Using VASP 6.6.1 with PBEsol, I calculated the volume per atom and formation energy of 10 crystals that contain tantalum, as listed below.

```
crystal              volume per atom (Å³)  formation energy (eV/atom)
Zr3Ta3Sn2 (Pmm2)                   19.731                      -0.183
HfTaSi (Ima2)                      16.851                      -0.693
TiTa (CsCl type)                   16.830                       0.108
TaNbRu9W (P3m1)                    14.170                      -0.112
Ta7Ni6 (R-3m)                      14.055                      -0.281
Ti2TaNbV4Si8 (Amm2)                14.021                      -0.437
SrTaZnO4 (I4mm)                    13.892                      -2.357
Ta3VB4 (Cm)                        10.627                      -0.841
TaNb5N6 (C2/m)                     10.521                      -1.216
Hf2Ta3O10 (C2/m)                   10.275                      -2.900
```

There was a general tendency for a larger volume per atom to go with a higher formation energy. This did not hold for Zr3Ta3Sn2 compared with TiTa. With a larger volume per atom of 19.731 Å³ against 16.830 Å³, Zr3Ta3Sn2 still had a lower formation energy, -0.183 eV/atom against 0.108 eV/atom. HfTaSi and TaNbRu9W broke the trend as well: HfTaSi had the larger volume per atom (16.851 Å³ against 14.170 Å³), yet its formation energy was lower than that of TaNbRu9W (-0.693 eV/atom against -0.112 eV/atom). Similar volume per atom did not mean similar formation energy here: Ti2TaNbV4Si8 and SrTaZnO4 had 14.021 Å³ and 13.892 Å³, but -0.437 eV/atom and -2.357 eV/atom.